### Exercise: formation energy and mean nearest-neighbour distance for crystals that contain copper

The table holds calculated formation energy and mean nearest-neighbour distance for 8 crystals that contain copper. The method was PBE+D3(BJ), and the program was GPAW. The mean atomic mass is not a calculated result. It follows from the formula.

| crystal | structure | formation energy (eV/atom) | mean nearest-neighbour distance (Å) | mean atomic mass (u) |
|---|---|---|---|---|
| AlCuCl4 | P2/m | -1.170 | 2.352 | 38.7 |
| GaCuCl4 | Cmmm | -0.892 | 2.401 | 45.8 |
| CuAsCl4 | C2/m | -0.581 | 2.489 | 46.7 |
| CuSe | NiAs type | -0.061 | 2.563 | 71.3 |
| CuSe | P6_3/mmc | -0.056 | 2.360 | 71.3 |
| Cs2Cu2Br3Cl3 | Fmm2 | -1.208 | 2.560 | 73.9 |
| CuSbSe2 | P2_1/m | -0.136 | 2.540 | 85.8 |
| CuAuIBr | P3m1 | -0.145 | 2.707 | 116.8 |

CuAuIBr has the largest mean nearest-neighbour distance in the table, 2.707 Å. The smallest mean nearest-neighbour distance belongs to AlCuCl4, with 2.352 Å. There is a trend. A higher mean atomic mass tends to go with a larger mean nearest-neighbour distance. Not every pair follows the trend. Take CuSbSe2 and CuSe (NiAs type), with a mean atomic mass of 85.8 u and 71.3 u. The mean nearest-neighbour distance values are 2.540 Å and 2.563 Å. So the mean nearest-neighbour distance of CuSbSe2 is smaller, against the trend.